Calculated values of the layer spacing and electron affinity are reported for 7 sheets that contain iodine. All calculations were performed with VASP at the r2SCAN+rVV10 level.

```json
[
  {"crystal": "ZrIN", "form": "2 layers", "layer spacing (Å)": 10.5630, "electron affinity (eV)": 4.437},
  {"crystal": "Mg3ICl5", "form": "2 layers", "layer spacing (Å)": 6.3632, "electron affinity (eV)": 1.893},
  {"crystal": "CdI2", "form": "3 layers", "layer spacing (Å)": 6.9459, "electron affinity (eV)": 3.823},
  {"crystal": "PbIF", "form": "2 layers", "layer spacing (Å)": 9.1083, "electron affinity (eV)": 4.259},
  {"crystal": "TlI", "form": "3 layers", "layer spacing (Å)": 6.4450, "electron affinity (eV)": 2.729},
  {"crystal": "GeI2", "form": "3 layers", "layer spacing (Å)": 6.9102, "electron affinity (eV)": 3.691},
  {"crystal": "PbI2", "form": "2 layers", "layer spacing (Å)": 7.1263, "electron affinity (eV)": 3.715}
]
```

A broad positive correlation between electron affinity and layer spacing is observed, with a larger electron affinity mostly going together with a larger layer spacing. This tendency is not followed by CdI2 and PbI2. Although the electron affinity of CdI2 is larger (3.823 eV against 3.715 eV), its layer spacing of 6.9459 Å is smaller than the 7.1263 Å of PbI2. Among the crystals listed, ZrIN exhibits the largest electron affinity, at 4.437 eV, while Mg3ICl5 exhibits the smallest, at 1.893 eV.